The density of states near the Fermi level and Fermi velocity of crystals that contain hafnium

For 8 crystals that contain hafnium, we calculated the density of states near the Fermi level and Fermi velocity with rev-vdW-DF2, using VASP 6.6.1. The results are collected in the table that follows. The atomic positions and cell shapes come from an earlier relaxation with PBE, a different method from the one used for the values themselves.

```
crystal     structure  DOS within 0.2 eV of the Fermi level (states/eV per atom)  mean Fermi velocity (×10⁵ m/s)
HfCoSi   half-Heusler                                                        1.4                            1.75
BaHfZn2        P4/mmm                                                        0.7                            3.98
HfCrCN            R3m                                                        0.5                            3.12
HfMoCN            R3m                                                        0.4                            5.03
HfNbCN            R3m                                                        0.3                            6.49
HfWCN             R3m                                                        0.3                            6.27
HfN         rock salt                                                        0.3                           10.62
CaHfPN            R3m                                                        0.2                            5.48
```

There is a general tendency in the table for a higher density of states near the Fermi level to go along with a lower Fermi velocity. Compare HfNbCN and CaHfPN: the density of states near the Fermi level is higher for HfNbCN (0.3 states/eV per atom, against 0.2 states/eV per atom), while the Fermi velocity is higher (6.49 ×10⁵ m/s, against 5.48 ×10⁵ m/s). In the series HfCrCN 0.5 states/eV per atom, HfMoCN 0.4 states/eV per atom, HfWCN 0.3 states/eV per atom, only one element changes, moving down a group of the periodic table, and the density of states near the Fermi level falls at every step.